# Entropy at 298 K, c-axis lattice thermal conductivity at 300 K and elastic constant C13 of crystals of space group P4/nmm

The table below gives the entropy at 298 K, c-axis lattice thermal conductivity at 300 K and elastic constant C13 for 7 crystals of space group P4/nmm. All numbers come from PBEsol calculations run in VASP.

\begin{tabular}{lrrr}
\hline
crystal & entropy at 298 K (J/(K·mol of atoms)) & c-axis lattice thermal conductivity at 300 K (W/(m K)) & C13 (GPa) \\
\hline
CsLiSe & 40 & 0.76 & 13.9 \\
KNaTe & 45 & 1.13 & 13.2 \\
KLiSe & 34 & 2.13 & 17.6 \\
NaZnP & 32 & 2.18 & 24.8 \\
KLiS & 29 & 2.21 & 20.3 \\
LiBeAs & 23 & 5.08 & 21.9 \\
LiBeP & 18 & 5.91 & 24.1 \\
\hline
\end{tabular}

The columns for entropy at 298 K and elastic constant C13 show a trend. The elastic constant C13 mostly decreases as the entropy at 298 K increases. The trend does not hold for NaZnP and LiBeAs. NaZnP has an entropy at 298 K of 32 J/(K·mol of atoms), while LiBeAs has 23 J/(K·mol of atoms). However, NaZnP has an elastic constant C13 of 24.8 GPa, which is higher than the 21.9 GPa of LiBeAs. The table spans values of the elastic constant C13 from 13.2 GPa to 24.8 GPa. The top value is found for NaZnP. The bottom value is found for KNaTe. A mean elastic constant C13 of 17.0 GPa is found for the 3 crystals that contain potassium. The remaining crystals give a mean of 21.2 GPa.